Calculated maximum atomic spin moment and volume per atom of crystals that contain oxygen

Calculations with PBE+U, performed in VASP, provide the maximum atomic spin moment and volume per atom of the 7 crystals that contain oxygen gathered in the following table. Note that the mean atomic mass is determined by the composition, not by the calculations.

```
crystal      structure  max. spin moment of an atom (μB)  volume per atom (Å³)  mean atomic mass (u)
LiCr2Ga3O8         R3m                               3.0                 10.71                    32
RbNbCr3O9       Pmn2_1                               2.4                 13.03                    34
CsV2MnO7          P2/c                               3.9                 14.25                    37
LiCrSbO4        P4_322                               3.7                 11.83                    35
GdCdBrO2        P2_1/m                               6.8                 22.64                    76
Cr2Al2Sb2O9       Pbam                               2.9                 12.92                    36
Ba2MnCu2O5        Cmmm                               4.4                 15.93                    54
```

In most cases, a crystal with a larger maximum atomic spin moment than another also has a higher mean atomic mass. Not every pair follows this pattern. Although LiCr2Ga3O8 has a larger maximum atomic spin moment than RbNbCr3O9, 3.0 μB versus 2.4 μB, its mean atomic mass of 32 u is lower than that of RbNbCr3O9, which is 34 u.

The largest maximum atomic spin moment in the table belongs to GdCdBrO2 (6.8 μB), and the smallest to RbNbCr3O9 (2.4 μB). Averaged over the 4 crystals that contain chromium, the maximum atomic spin moment is 3.0 μB, while the remaining crystals average 5.0 μB.